Band gap and density of crystals that contain sulfur

7 crystals that contain sulfur with their band gap and density, calculated with PBE in the unnamed plane-wave code. Mean atomic mass comes from the formula alone.

<table>
<tr><th>crystal</th><th>structure</th><th>mean atomic mass (u)</th><th>band gap (eV)</th><th>density (g/cm³)</th></tr>
<tr><td>Ba2SeS</td><td>R-3m</td><td>96</td><td>2.08</td><td>4.59</td></tr>
<tr><td>Ru2S</td><td>antifluorite</td><td>78</td><td>0.00</td><td>9.22</td></tr>
<tr><td>ScSbS3</td><td>P-6m2</td><td>53</td><td>0.64</td><td>3.75</td></tr>
<tr><td>Mg2SO</td><td>P6/mmm</td><td>24</td><td>0.00</td><td>2.12</td></tr>
<tr><td>Na3SF</td><td>P4/mbm</td><td>24</td><td>2.31</td><td>2.22</td></tr>
<tr><td>BeS</td><td>Pbam</td><td>21</td><td>3.72</td><td>2.31</td></tr>
<tr><td>Be4S</td><td>Pm-3m</td><td>14</td><td>0.00</td><td>1.73</td></tr>
</table>

Density shows no clear dependence on band gap among these crystals.